## Calculated longitudinal speed of sound, transverse speed of sound and band gap for crystals of space group R3m

This table gives computed longitudinal speed of sound, transverse speed of sound and band gap for 13 crystals of space group R3m. The calculations used r2SCAN as implemented in GPAW.

| crystal | longitudinal speed of sound (km/s) | transverse speed of sound (km/s) | band gap (eV) |
|---|---|---|---|
| Li3NbTe3Se | 2.10 | 1.17 | 1.799 |
| Hg2TeSe | 2.81 | 1.29 | 0.000 |
| Hg2SeS | 3.06 | 1.34 | 0.000 |
| NbAg3Te3Se | 2.55 | 1.41 | 1.162 |
| NbAu3Te3Se | 2.65 | 1.50 | 1.128 |
| Cd2SeS | 3.88 | 1.77 | 1.123 |
| ZnCdSe2 | 3.94 | 1.96 | 1.178 |
| NbCu3Te3Se | 3.33 | 1.98 | 1.084 |
| AlCdAsSe | 4.59 | 2.43 | 1.606 |
| ZnAlSbSe | 4.56 | 2.56 | 0.609 |
| AlGa3SbAs3 | 5.04 | 2.93 | 0.697 |
| Al3GaSbAs3 | 5.44 | 3.13 | 0.986 |
| ZnAlPSe | 5.82 | 3.24 | 2.493 |

In most cases, the crystals with a higher transverse speed of sound also have a higher longitudinal speed of sound. NbAg3Te3Se and Hg2TeSe run against this trend. NbAg3Te3Se has the higher transverse speed of sound (1.41 km/s against 1.29 km/s). Yet its longitudinal speed of sound is lower (2.55 km/s against 2.81 km/s).

The trend likewise fails for NbAu3Te3Se and Hg2SeS. With 1.50 km/s against 1.34 km/s, NbAu3Te3Se has the higher transverse speed of sound. The longitudinal speed of sound of NbAu3Te3Se (2.65 km/s) is still lower than that of Hg2SeS (3.06 km/s). The 5 crystals that contain aluminium have a mean transverse speed of sound of 2.86 km/s. The remaining crystals average 1.55 km/s.